## How point defects in crystals that contain aluminium compare in maximum atomic spin moment, distance to the site's neighbours and change in volume per atom

Using the unnamed code and r2SCAN, we calculated the maximum atomic spin moment, distance to the site's neighbours and change in volume per atom for 10 point defects in crystals that contain aluminium, and the table shows the results.

| crystal | crystal structure | defect | max. spin moment of an atom (μB) | mean distance to neighbours (Å) | change in volume (%) |
|---|---|---|---|---|---|
| ZnAlGaSe4 | I-4 | Ge-doped, cell of 35 atoms | 0.157 | 2.54 | 0.69 |
| AlN | wurtzite | Ge-doped, +2.4% biaxial strain in the (0001) plane, cell of 72 atoms | 0.149 | 2.05 | 0.38 |
| YAlO3 | Pnma | Zn-doped, cell of 40 atoms | 0.165 | 2.01 | 1.66 |
| ZnAl2O4 | spinel | As-doped, cell of 28 atoms | 0.281 | 2.12 | 3.57 |
| Al2Ga3InN6 | Cm | C-doped, cell of 36 atoms | 0.348 | 1.98 | 0.94 |
| Zn3Al2Se6 | R3 | 16.7% In | 0.229 | 2.75 | 4.41 |
| Al3Ga4As5P2 | R3m | Fe-doped, cell of 42 atoms | 3.604 | 2.42 | −0.05 |
| AlIn2BN4 | I-4 | Zn-doped, cell of 40 atoms | 0.106 | 2.11 | −1.18 |
| TiAlCu2 | Heusler | 25% V | 2.184 | 2.60 | −0.45 |
| MnAlO3 | P-1 | Zn-doped, cell of 30 atoms | 3.254 | 2.06 | −1.10 |

Sorting the crystals by distance to the site's neighbours does not bring any clear order to their maximum atomic spin moments. Zn3Al2Se6 with 16.7% In has the largest distance to the site's neighbours in the table, at 2.75 Å, and C-doped Al2Ga3InN6 the smallest, at 1.98 Å.